**Calculated degree of spin polarisation near the Fermi level and density of states near the Fermi level of crystals that contain zirconium**

Each row of the table is one of 18 crystals that contain zirconium. The columns give degree of spin polarisation near the Fermi level and density of states near the Fermi level, calculated with PBEsol and the program Quantum ESPRESSO 7.5.

| crystal | structure | degree of spin polarisation (%) | DOS within 0.2 eV of the Fermi level (states/eV per atom) |
|---|---|---|---|
| Zr2FePd3 | R-3m | 35.05 | 1.078 |
| ScZrMnCo | P4mm | 57.02 | 0.814 |
| ZrFeF6 | Fm-3m | 100.00 | 0.778 |
| ZrCrCN | P3m1 | 62.05 | 0.769 |
| ZrCr3CN3 | P3m1 | 9.22 | 0.695 |
| Zr2CrN | P6_3/mmc | 2.06 | 0.613 |
| ZrRu2N3 | I4/mmm | 0.53 | 0.591 |
| ZrCrCN | R3m | 51.56 | 0.581 |
| ZrHfCr2N4 | Pmm2 | 33.37 | 0.498 |
| Zr2HfVN4 | Pmm2 | 18.54 | 0.447 |
| ZrCr2N3 | P-3m1 | 18.13 | 0.377 |
| ZrTi3CrN5 | I4mm | 10.47 | 0.367 |
| Zr3CrN4 | Pm-3m | 8.99 | 0.344 |
| SrZrVPbO6 | F-43m | 89.39 | 0.327 |
| ZrHf2Cr2N5 | R3m | 16.98 | 0.284 |
| ZrTiCr2N4 | Pmm2 | 49.63 | 0.264 |
| Ca2ZrRuO6 | Fm-3m | 74.42 | 0.258 |
| La2ZrCoO6 | P4/mmm | 21.48 | 0.177 |

The degree of spin polarisation near the Fermi level ranges from 0.53 % for ZrRu2N3 to 100.00 % for ZrFeF6. So ZrFeF6 has the highest value, and ZrRu2N3 has the lowest. Plotting the density of states near the Fermi level against the degree of spin polarisation near the Fermi level would give a scattered picture. In this table the two show no clear connection. The mean degree of spin polarisation near the Fermi level depends on the group. It is 23.46 % for the 12 crystals that contain nitrogen. It is 62.89 % for those that do not.